**Table of electron affinity and band gap for films that contain tellurium**

The electron affinity and band gap of 8 films that contain tellurium follow. They were calculated with VASP 6.6.1, using PBEsol. Before these calculations, the structures were relaxed with PBE.

```
crystal,crystal structure,film,electron affinity (eV),band gap (eV)
Li6TeO6(10-11),R-3,5.0 Å,2.053,2.68
KScTeS(11-20),R3m,4.1 Å,2.976,2.10
Cd3Te2S(100),I-4m2,4.5 Å,3.811,1.59
GaCuTe2(110),I-42d,8.6 Å,3.931,0.89
ZnCdHgTe3(010),Cm,9.2 Å,4.128,1.08
ZnBe3TeSe2S(010),Cm,7.6 Å,4.194,1.88
GeSnTeS(010),Cm,6.3 Å,4.211,0.51
PtTeSe(11-20),P3m1,3.9 Å,4.223,0.51
```

PtTeSe(11-20) has the largest electron affinity in the table, 4.223 eV. Li6TeO6(10-11) has the smallest electron affinity, 2.053 eV. As a rule, the band gap is smaller where the electron affinity is larger. The rule is not strict. An exception: ZnBe3TeSe2S(010) has a larger electron affinity than GaCuTe2(110) (4.194 eV against 3.931 eV). Its band gap is larger all the same (1.88 eV against 0.89 eV). Same electron affinity, nearly: 4.194 eV for ZnBe3TeSe2S(010), 4.223 eV for PtTeSe(11-20). The band gap, however, is 1.88 eV and 0.51 eV.